### Computed transverse speed of sound and volume per atom for crystals that contain indium

I calculated the transverse speed of sound and volume per atom of 9 crystals that contain indium with SevenNet-l3i5+D3(BJ), running SevenNet, and set out the values in the table below.

```
crystal              transverse speed of sound (km/s)  volume per atom (Å³)
InBN2 (P-4m2)                                   3.954                10.109
AlInO3 (R3m)                                    3.802                11.073
YSc5In2N8 (R3m)                                 4.395                12.019
HfIn2SiO7 (Cm)                                  2.561                13.694
Na2InH4IO4 (P4/nmm)                             1.907                14.214
AlInAs2 (I-42d)                                 2.322                25.616
GaInAs2 (P3m1)                                  2.128                25.750
Al5GaIn2Sb4As4 (P1)                             1.728                27.490
AlIn3Sb4 (Cm)                                   1.550                33.451
```

On the whole, crystals with a larger volume per atom have a lower transverse speed of sound, although there are exceptions. I note an exception in YSc5In2N8 and InBN2. Although YSc5In2N8 has a larger volume per atom (12.019 Å³) than InBN2 (10.109 Å³), its transverse speed of sound of 4.395 km/s is higher than the 3.954 km/s found for InBN2. Among the crystals that contain arsenic, of which there are 3, the volume per atom averages 26.285 Å³, while among the rest it averages 15.760 Å³. The largest volume per atom in the table belongs to AlIn3Sb4 and the smallest to InBN2.